The table below lists the mean nearest-neighbour distance, formation energy and density of 8 crystals of space group I4/mcm, all calculated with r2SCAN in GPAW.

| crystal | mean nearest-neighbour distance (Å) | formation energy (eV/atom) | density (g/cm³) |
|---|---|---|---|
| CdPbS2 | 2.73 | −0.60 | 7.0 |
| RbInTe2 | 3.05 | −0.91 | 5.1 |
| KInTe2 | 3.04 | −0.89 | 4.9 |
| GaInTe2 | 2.83 | −0.36 | 6.0 |
| TaV4Si3 | 2.47 | −0.52 | 7.1 |
| PbS2 | 2.42 | −0.42 | 6.3 |
| NaInTe2 | 3.00 | −0.74 | 5.2 |
| SrTiO3 | 2.10 | −3.44 | 5.1 |

Of all the crystals listed, GaInTe2 has the highest formation energy (−0.36 eV/atom) and SrTiO3 the lowest (−3.44 eV/atom). On the whole, crystals with a higher density also tend to have a higher formation energy, although the trend is not without exceptions. CdPbS2 and GaInTe2 run against this tendency. Although the density of CdPbS2 is higher, 7.0 g/cm³ as against 6.0 g/cm³, its formation energy (−0.60 eV/atom) is lower than that of GaInTe2 (−0.36 eV/atom).